This table covers 12 films with (001) faces that contain platinum. Its columns give the surface energy and mean nearest-neighbour distance. The numbers come from MEAM calculations run in LAMMPS.

```
crystal      crystal structure    film  surface energy (J/m²)  mean nearest-neighbour distance (Å)
AlPt(001)                P2_13   7.3 Å                   1.26                                 2.47
Cu4Pt(001)                Immm   6.6 Å                   1.36                                 2.50
Ni2Pt(001)                P2/m  18.8 Å                   1.59                                 2.52
NiPt3(001)                C2/c   4.4 Å                   1.66                                 2.64
Ni3Pt(001)                C2/c   7.3 Å                   1.92                                 2.49
Ni3Pt2(001)               C2/m   4.1 Å                   2.01                                 2.46
CoPt(001)                 Pmma   9.1 Å                   2.06                                 2.56
PtMo(001)                 Pmma   4.9 Å                   2.24                                 2.72
Pt(001)                    fcc   3.9 Å                   2.25                                 2.70
TiPt8(001)              I4/mmm   5.9 Å                   2.52                                 2.73
Pt2Mo(001)                Immm  12.4 Å                   2.66                                 2.71
VPt2(001)                 Immm   4.2 Å                   2.92                                 2.66
```

Now compare the surface energy with the mean nearest-neighbour distance. Crystals with a higher surface energy mostly have a larger mean nearest-neighbour distance as well. This is a tendency, not a strict rule. Here is one exception. The surface energy of Ni3Pt2(001) is 2.01 J/m², and that of Cu4Pt(001) is 1.36 J/m². So Ni3Pt2(001) has the higher surface energy. But the mean nearest-neighbour distance of Ni3Pt2(001) is smaller: 2.46 Å, compared with 2.50 Å for Cu4Pt(001).